Table of mean nearest-neighbour distance and density for crystals of space group I4/mmm

The table lists mean nearest-neighbour distance and density for 9 crystals of space group I4/mmm, calculated with PBEsol in the unnamed plane-wave code.

\begin{tabular}{lrr}
\hline
crystal & mean nearest-neighbour distance (Å) & density (g/cm³) \\
\hline
BaZn2P2 & 2.629 & 5.376 \\
In4Cu & 2.934 & 7.891 \\
Pd2BC2 & 1.714 & 8.089 \\
In4Ag & 3.099 & 8.118 \\
BaWSb2 & 2.976 & 8.485 \\
Nb2MoCN2 & 2.151 & 8.518 \\
In4Au & 3.089 & 9.329 \\
CuAg2 & 2.682 & 10.360 \\
Pd2Pt & 2.744 & 15.383 \\
\hline
\end{tabular}

The mean nearest-neighbour distance is largest for In4Ag at 3.099 Å and smallest for Pd2BC2 at 1.714 Å. Sorting by density gives no recognizable pattern in mean nearest-neighbour distance.